Band gap and volume per atom of crystals that contain sulfur

In this example, 11 crystals that contain sulfur are compared. Their band gap and volume per atom were calculated with HSE06, using VASP.

```
crystal             band gap (eV)  volume per atom (Å³)
ScAg2AsS4 (P2/m)              0.8                  19.2
CuS (zinc blende)             0.0                  17.4
LaLuS3 (Pnma)                 3.4                  24.4
CuInS2 (R-3m)                 2.2                  22.8
CaS (P6_3/mmc)                3.9                  28.3
MgS (R3m)                     4.5                  22.6
SrBiAsS6 (P312)               0.8                  25.6
Ba4SO3 (Cmce)                 3.2                  23.8
GeS2 (P3_121)                 3.1                  23.4
Pb8Te3SeS4 (Pm)               0.8                  29.7
Ba2Ca2BiSbS (I4mm)            1.1                  35.9
```

The largest band gap in the table is found for MgS (4.5 eV), and the smallest band gap for CuS (0.0 eV). The volume per atom does not follow the band gap in any clear way for the crystals listed here.